Here you will find 7 crystals that contain sodium, each with its elastic constant C44 and bulk modulus as calculated in the chgnet package at the CHGNet 0.3.0 level.

| crystal | structure | C44 (GPa) | bulk modulus (GPa) |
|---|---|---|---|
| Na3P | P6_3/mmc | 6.00 | 28.59 |
| K2NaRhF6 | Fm-3m | 10.06 | 41.81 |
| NaH | rock salt | 10.46 | 32.64 |
| K2NaInF6 | Fm-3m | 12.53 | 35.25 |
| Na2NiF6 | Fm-3m | 13.70 | 37.26 |
| Na2VOsO6 | R-3 | 16.20 | 122.79 |
| Na2TaOsO6 | R-3 | 45.68 | 116.05 |

Crystals with a higher elastic constant C44 mostly have a higher bulk modulus as well. It does not hold for K2NaInF6 and K2NaRhF6. Here the crystal with the higher elastic constant C44, K2NaInF6 (12.53 GPa against 10.06 GPa), is also the one whose bulk modulus is lower (35.25 GPa against 41.81 GPa). Of all the crystals listed, Na2TaOsO6 comes out with the highest elastic constant C44 (45.68 GPa), while Na3P has the lowest (6.00 GPa).